## The Young's modulus, longitudinal speed of sound and density of crystals that contain zinc

Listed below are 11 crystals that contain zinc with their Young's modulus, longitudinal speed of sound and density, each worked out in UPET 0.3.1 with PET-OMAD-S.

| crystal | Young's modulus (GPa) | longitudinal speed of sound (km/s) | density (g/cm³) |
|---|---|---|---|
| SrZn3Cu2 (P6/mmm) | 91.1 | 4.23 | 6.82 |
| Zn2SnPbSb2As2 (Ama2) | 52.6 | 3.46 | 6.20 |
| ZnCd2Te3 (P3m1) | 44.5 | 3.35 | 5.80 |
| Zn2HgS3 (P3m1) | 69.1 | 4.28 | 5.61 |
| Zn2Cd2TeSe2S (P2) | 53.1 | 3.87 | 5.45 |
| Ba3Zn2Cd (P-3m1) | 35.5 | 2.78 | 5.44 |
| Zn4SO3 (P-43m) | 90.2 | 5.55 | 5.30 |
| ZnBeTeSe (Ima2) | 82.7 | 4.44 | 5.25 |
| Zn4TeSeS2 (I-42m) | 75.8 | 4.52 | 5.02 |
| MgZnO2 (R3m) | 115.6 | 6.62 | 4.26 |
| Mg4ZnSb (R-3m) | 60.4 | 4.68 | 3.31 |

As a rule of thumb, the longitudinal speed of sound tends to be higher where the Young's modulus is higher. There are exceptions. SrZn3Cu2 goes against this: its Young's modulus is higher than that of Mg4ZnSb (91.1 GPa against 60.4 GPa), yet its longitudinal speed of sound is lower (4.23 km/s against 4.68 km/s).